## Computed density, electron–phonon coupling constant, phonon-limited resistivity at 300 K and electron mean free path at 300 K for crystals of three elements

You'll find 8 crystals of three elements listed below together with their density, electron–phonon coupling constant, phonon-limited resistivity at 300 K and electron mean free path at 300 K, each calculated with r2SCAN using the unnamed code.

```
crystal           density (g/cm³)  electron–phonon coupling λ  resistivity from phonons at 300 K (μΩ cm)  electron mean free path at 300 K (nm)
TaW2N3 (P-62m)              15.76                       0.973                                      25.41                                      3
ZrHf3N4 (P4/mmm)            12.11                       0.919                                      16.61                                      4
Ta3WSi2 (Fmm2)              13.89                       0.600                                      45.39                                      3
Hf2CN (Pnnm)                13.16                       0.558                                      33.88                                      5
NbMoN2 (Pmm2)                8.61                       0.552                                      21.11                                      6
Y3Zn2Ag (P4/mmm)             6.08                       0.488                                      46.99                                      3
ZrTaC2 (P-4m2)               8.14                       0.390                                      17.83                                      9
Al4Ni3Pt (Cmmm)              8.01                       0.372                                      10.03                                     13
```

TaW2N3 has the highest density in the table, at 15.76 g/cm³, and Y3Zn2Ag the lowest, at 6.08 g/cm³. If you compare two crystals, the one with the larger electron–phonon coupling constant usually has the higher density as well. ZrHf3N4 goes against this: its electron–phonon coupling constant is larger than that of Ta3WSi2 (0.919 against 0.600), yet its density is lower (12.11 g/cm³ against 13.89 g/cm³). Averaged over the 4 crystals that contain nitrogen, the density is 12.41 g/cm³. For the others it is 9.03 g/cm³.